## Effective hole mass, formation energy, band gap and volume per atom calculated for crystals that contain tungsten

Listed here are 6 crystals that contain tungsten together with their effective hole mass, formation energy, band gap and volume per atom, which were obtained from revTPSS calculations in VASP.

```
crystal	structure	hole mass (mₑ)	formation energy (eV/atom)	band gap (eV)	volume per atom (Å³)
Al3Ga3WO12	R3	2.2	-2.2789	3.02	9.643
Sc3Ga3WO12	R3	2.7	-2.5358	3.27	10.986
WSe3	P4/ncc	1.0	-0.0226	0.57	30.128
Ga3In3WO12	R3	5.5	-1.7324	2.08	11.498
WS3	P4/ncc	1.0	-0.2121	0.97	26.030
WO3	P2_1/c	2.1	-1.9701	1.48	13.960
```

Moving to entries with a higher formation energy, one usually finds that the band gap is smaller. An exception is Ga3In3WO12: its formation energy (-1.7324 eV/atom) is higher than that of WO3 (-1.9701 eV/atom), yet its band gap, 2.08 eV, is larger than that of WO3 (1.48 eV). It should be kept in mind that such calculations do not tell whether every one of these crystals can be made. Several exist only on paper.